## Crystals of four elements: minimum optical phonon frequency and maximum zone-centre phonon frequency without LO shift

The table covers 9 crystals of four elements. Each row gives the minimum optical phonon frequency and maximum zone-centre phonon frequency without LO shift as calculated with GFN1-xTB in tblite.

<table>
<tr><th>crystal</th><th>min. optical phonon at Γ (cm⁻¹)</th><th>max. phonon at Γ, no LO shift (cm⁻¹)</th></tr>
<tr><td>In4SbAsP2 (Amm2)</td><td>−29.06</td><td>322</td></tr>
<tr><td>AlGa3In2P6 (Cm)</td><td>41.96</td><td>342</td></tr>
<tr><td>AlGa7Sb2As6 (Pm)</td><td>18.07</td><td>347</td></tr>
<tr><td>AlGa3As3P (Pm)</td><td>59.70</td><td>379</td></tr>
<tr><td>Al6GaAs6N (Imm2)</td><td>36.81</td><td>398</td></tr>
<tr><td>Al2GaInP4 (P-4m2)</td><td>59.89</td><td>399</td></tr>
<tr><td>Al3Ga3As2P4 (Pmm2)</td><td>52.16</td><td>402</td></tr>
<tr><td>Si3Ge4Sn2C (Imm2)</td><td>−49.84</td><td>461</td></tr>
<tr><td>Ga2In2AsN3 (Pm)</td><td>37.37</td><td>472</td></tr>
</table>

The extremes of the maximum zone-centre phonon frequency without LO shift are Ga2In2AsN3 at 472 cm⁻¹ and In4SbAsP2 at 322 cm⁻¹. In this table the maximum zone-centre phonon frequency without LO shift and the minimum optical phonon frequency show no clear relation. Split the table into the 5 crystals that contain phosphorus and the others: the mean maximum zone-centre phonon frequency without LO shift is 369 cm⁻¹ for the first group and 420 cm⁻¹ for the second. Negative entries in this table are imaginary frequencies written with a minus sign. Their presence shows that the structure is not stable as given.